Calculated change in volume per atom and distance to the site's neighbours are given for 13 point defects in crystals that contain oxygen. The calculations were done with PBEsol in the unnamed code.

| crystal | crystal structure | defect | change in volume (%) | mean distance to neighbours (Å) |
|---|---|---|---|---|
| ZnO | P4_2/mnm | N-doped, +3% biaxial strain in the (001) plane, cell of 32 atoms | -0.48 | 1.936 |
| AlPO4 | I-4 | Pb-doped, −1% biaxial strain in the (001) plane, cell of 48 atoms | 1.35 | 2.213 |
| ScTaO4 | P2/c | Nb-doped, cell of 24 atoms | -0.06 | 2.003 |
| BaSrTi2O6 | Pmm2 | 16.7% F | 1.79 | 2.004 |
| CaTiGeO5 | C2/c | Pb-doped, cell of 32 atoms | 3.45 | 2.035 |
| TiFe2BiO6 | R3 | Pb-doped, cell of 40 atoms | 6.34 | 2.554 |
| SrTiO3 | cubic perovskite | 25% Gd | 8.87 | 2.130 |
| TaBiO4 | P-1 | Hf-doped, cell of 24 atoms | -0.51 | 2.083 |
| Ta2O5 | Cmmm | 8.33% Pd | -0.40 | 1.965 |
| SiO2 | I-42d | Ge-doped, cell of 24 atoms | 1.96 | 2.432 |
| MgZnO2 | Cm | Sn-doped, cell of 24 atoms | 3.99 | 2.227 |
| Zn2BiSbO6 | R-3 | N-doped, cell of 30 atoms | -1.44 | 1.993 |
| Nb2O5 | C2/c | Fe-doped, cell of 28 atoms | -3.21 | 1.873 |

At the top of the range in distance to the site's neighbours stands Pb-doped TiFe2BiO6, with 2.554 Å. At the bottom stands Fe-doped Nb2O5, with 1.873 Å. Crystals with a larger distance to the site's neighbours mostly have a larger change in volume per atom as well. This is a tendency, not a strict rule. Against this tendency, the change in volume per atom of Pb-doped AlPO4 (1.35 %) is smaller than that of Pb-doped CaTiGeO5 (3.45 %), although Pb-doped AlPO4 has a larger distance to the site's neighbours (2.213 Å against 2.035 Å).